### Shear modulus, Debye temperature and volume per atom for a set of crystals of four elements

SevenNet-0 calculations in SevenNet gave the shear modulus, Debye temperature and volume per atom listed here for 19 crystals of four elements.

```
crystal,shear modulus (GPa),elastic Debye temperature (K),volume per atom (Å³)
Fe6SiGeB (P-6),61,430,10.89
ZnCdSi2Bi4 (I-4),6,98,33.18
K2Si2Ge2O7 (P-3m1),26,379,15.59
LaScCu2O4 (C2/m),27,313,15.63
NbVAg2O6 (Fm-3m),55,432,12.07
Li2TaNbO6 (R-3),81,555,11.00
TaW2MoC4 (Pmm2),127,467,10.86
ZrHfS3O (Amm2),41,340,19.84
Hf2GeSnO8 (Pmmn),90,492,11.98
Ni2Pt2RhRu (C2),58,283,13.57
HfTi2WO8 (C2/m),59,429,11.69
LaYP2O8 (I-4m2),42,436,13.20
Ti2FeNiO6 (R3),27,366,10.65
LuTa2AlO8 (Immm),87,477,11.80
Ba3ZrSn2O9 (Cmmm),84,479,14.93
Zr3Hf2NbZn6 (Cmm2),13,157,18.46
Mg3CdH6F2 (Amm2),24,431,11.38
TiSiPb2O6 (P4/mmm),90,480,11.59
Hf6SiSnO16 (C2/m),93,481,12.11
```

The highest shear modulus belongs to TaW2MoC4 (127 GPa), the lowest to ZnCdSi2Bi4 (6 GPa). Broadly, shear modulus and Debye temperature rise together, so a higher shear modulus usually means a higher Debye temperature. The trend fails for Ni2Pt2RhRu against Mg3CdH6F2. With the higher shear modulus (58 GPa against 24 GPa), Ni2Pt2RhRu has the lower Debye temperature (283 K against 431 K). TaW2MoC4 and Li2TaNbO6 likewise run against the trend, since the shear modulus of TaW2MoC4 is higher, 127 GPa compared with 81 GPa, while its Debye temperature is lower, 467 K compared with 555 K. For the 3 crystals that contain tantalum, the shear modulus averages 98 GPa. For the others it averages 50 GPa.

Not all of these crystals need be makeable: such calculations do not show this, and some exist only on paper.